### Calculated band gap and volume per atom of crystals that contain yttrium

We calculated the band gap and volume per atom of 14 crystals that contain yttrium with r2SCAN as implemented in VASP 6.6.1, and the values are collected in the table. The mean atomic mass in the table was obtained from the chemical formula and was not a result of the calculations.

| crystal | structure | band gap (eV) | mean atomic mass (u) | volume per atom (Å³) |
|---|---|---|---|---|
| LuYCl2F4 | I4/mmm | 6.23 | 51.3 | 24.20 |
| Y2ScInO6 | R3 | 4.49 | 43.4 | 13.28 |
| Y2ScAl8InN12 | Cm | 3.26 | 30.1 | 12.05 |
| YGaO3 | P6_3/mmc | 3.22 | 41.3 | 12.40 |
| KYSe2 | R-3m | 2.37 | 71.5 | 29.07 |
| NaLiY2S4 | P-1 | 2.37 | 42.0 | 21.41 |
| YSb | zinc blende | 1.74 | 105.3 | 41.78 |
| YSc3In2N6 | Amm2 | 1.22 | 44.8 | 12.47 |
| YScB4 | Pmmm | 0.00 | 29.5 | 11.16 |
| YSi2 | P6/mmm | 0.00 | 48.4 | 19.11 |
| Y2HfB6 | R-3m | 0.00 | 46.8 | 11.32 |
| YCuO3 | cubic perovskite | 0.00 | 40.1 | 10.54 |
| Y3InP4 | Pm-3m | 0.00 | 63.2 | 22.72 |
| Y3AlC | Pm-3m | 0.00 | 61.1 | 23.35 |

In most cases, a higher mean atomic mass was accompanied by a larger volume per atom. For Y2HfB6 and NaLiY2S4, the relation was reversed: Y2HfB6 had the higher mean atomic mass (46.8 u, compared with 42.0 u), yet its volume per atom (11.32 Å³) was smaller than that of NaLiY2S4 (21.41 Å³). Grouping the crystals showed that the 4 that contain scandium had an average volume per atom of 12.24 Å³, while the remaining ones had an average of 21.59 Å³. Among these crystals, the volume per atom reached its maximum of 41.78 Å³ for YSb and its minimum of 10.54 Å³ for YCuO3.